This page collects the calculated minimum direct gaps of 11 crystals that contain cadmium, obtained with HSE06 in VASP 6.6.1. Structures come from an earlier relaxation with PBE. Mean atomic mass is fixed by the formula and is not a result of the calculations.

| crystal | minimum direct gap (eV) | mean atomic mass (u) |
|---|---|---|
| HgCdTe2 (P-4m2) | 0.5 | 142 |
| Cd3Te2Se (P3m1) | 1.1 | 112 |
| Cd5TeSe4 (I-4m2) | 1.3 | 101 |
| CdHgPCl (P3m1) | 0.2 | 95 |
| BeCd2Te2Se (P3m1) | 1.4 | 95 |
| Cd4TeSeS2 (P3m1) | 0.8 | 90 |
| Cd6TeSe2S3 (P3m1) | 0.7 | 88 |
| Cd3SeS2 (P3m1) | 1.7 | 80 |
| ZnCdSeS (I2_12_12_1) | 2.1 | 72 |
| BeCd3Se2S2 (P3m1) | 2.0 | 71 |
| AlInCdO4 (R3m) | 2.5 | 45 |

On the whole, the mean atomic mass is lower where the minimum direct gap is larger. One exception is Cd5TeSe4 compared with Cd6TeSe2S3: a larger minimum direct gap (1.3 eV against 0.7 eV), but a higher mean atomic mass (101 u against 88 u). AlInCdO4 has the largest minimum direct gap in the table, 2.5 eV, and CdHgPCl the smallest minimum direct gap, 0.2 eV. Calculations of this kind do not show whether all of these crystals can be made, and some exist only on paper.